**Computed transverse speed of sound, elastic constant C44 and Young's modulus of selected crystals that contain caesium**

This file covers 12 crystals that contain caesium. Their transverse speed of sound, elastic constant C44 and Young's modulus are results of calculations with PBE in SIESTA 5.4.2, not measured values.

| crystal | structure | transverse speed of sound (km/s) | C44 (GPa) | Young's modulus (GPa) |
|---|---|---|---|---|
| CsF | rock salt | 1.606 | 9 | 30.42 |
| Cs2MoCl6 | Fm-3m | 1.251 | 7 | 13.60 |
| Cs2NaGaF6 | Fm-3m | 2.054 | 23 | 49.21 |
| Cs2GaTlF6 | Fm-3m | 1.682 | 11 | 40.32 |
| Cs2PtCl6 | Fm-3m | 1.459 | 10 | 22.48 |
| CsAu | CsCl type | 1.085 | 10 | 19.53 |
| CsAu3O2 | P-3m1 | 0.806 | 4 | 13.53 |
| Cs2TeI6 | Fm-3m | 1.157 | 8 | 16.38 |
| Cs2InBiBr6 | Fm-3m | 1.283 | 3 | 19.00 |
| Cs4In3TlI8 | P-3m1 | 1.012 | 8 | 11.59 |
| CsBr | CsCl type | 1.399 | 7 | 22.48 |
| Cs2PtI6 | Fm-3m | 1.092 | 8 | 16.73 |

The Young's modulus and the transverse speed of sound broadly increase together: where the Young's modulus is higher, the transverse speed of sound is usually higher. One case that departs from this is CsAu, whose Young's modulus of 19.53 GPa exceeds the 13.60 GPa of Cs2MoCl6, while its transverse speed of sound of 1.085 km/s is lower than the 1.251 km/s of Cs2MoCl6.

Of the crystals listed, Cs2NaGaF6 has the highest transverse speed of sound (2.054 km/s) and CsAu3O2 the lowest (0.806 km/s). The mean transverse speed of sound is 1.781 km/s for the 3 crystals that contain fluorine and 1.172 km/s for the rest of the table.